Each row of the table corresponds to one of 7 point defects in crystals that contain vanadium and gives its maximum atomic spin moment, distance to the site's neighbours and maximum gap near the Fermi level. The values were calculated with PBE using Quantum ESPRESSO.

| crystal | crystal structure | defect | max. spin moment of an atom (μB) | mean distance to neighbours (Å) | max. gap near the Fermi level (eV) |
|---|---|---|---|---|---|
| VCrO4 | Cmcm | 16.7% Hf | 2.14 | 1.95 | 0.617 |
| Hf2TiVO8 | Pm | In-doped, cell of 24 atoms | 0.36 | 2.13 | 2.226 |
| Cs2SrV4O12 | P4/mmm | 8.33% F | 0.26 | 1.96 | 2.148 |
| VAl3O6 | R3 | Cd-doped, cell of 40 atoms | 1.23 | 2.26 | 1.793 |
| HfVO4 | Pmn2_1 | W-doped, cell of 24 atoms | 1.27 | 1.95 | 1.218 |
| VO | R-3m | Mo-doped, cell of 32 atoms | 1.80 | 2.21 | 0.263 |
| TiVO3 | R3c | Hf-doped, cell of 40 atoms | 1.51 | 2.10 | 0.338 |

Looking at the maximum atomic spin moment and the maximum gap near the Fermi level side by side, one tends to fall as the other rises: a larger maximum atomic spin moment mostly comes with a smaller maximum gap near the Fermi level. An example that runs the other way is VCrO4 with 16.7% Hf, whose maximum atomic spin moment of 2.14 μB is larger than the 1.80 μB of Mo-doped VO, while its maximum gap near the Fermi level, 0.617 eV, is larger than the 0.263 eV found for Mo-doped VO.